11 crystals of space group Cmmm that contain tellurium are listed below with their lattice parameter c, maximum zone-centre phonon frequency without LO shift, Debye temperature and longitudinal speed of sound. All values were calculated with PET-MAD-S 1.6 in UPET.

```
crystal,c (Å),"max. phonon at Γ, no LO shift (cm⁻¹)",elastic Debye temperature (K),longitudinal speed of sound (km/s)
ZnPb3Te4,4.46,123,165,2.942
GaIn3Te4,4.35,129,178,3.067
Cd6Te5Se,6.02,140,212,3.486
Zn6Te5Se,5.66,149,247,3.727
K2YTe2F,4.77,184,206,3.775
Rb2YTe2F,5.00,192,180,3.484
Mg6Te5Se,5.88,212,289,4.328
Li3SbTe4,5.04,267,217,3.417
Li2YTe2F,4.38,410,274,4.380
YAg2Te2F,4.29,457,206,3.481
W2TeO9,3.80,961,595,7.353
```

- Range of the longitudinal speed of sound: from 2.942 km/s for ZnPb3Te4 to 7.353 km/s for W2TeO9.
- Where the Debye temperature is higher, the longitudinal speed of sound is usually higher too.
- One case against the trend: for Li3SbTe4 the Debye temperature is 217 K and the longitudinal speed of sound is 3.417 km/s, for K2YTe2F the Debye temperature is 206 K and the longitudinal speed of sound is 3.775 km/s. The higher Debye temperature here comes with the lower longitudinal speed of sound.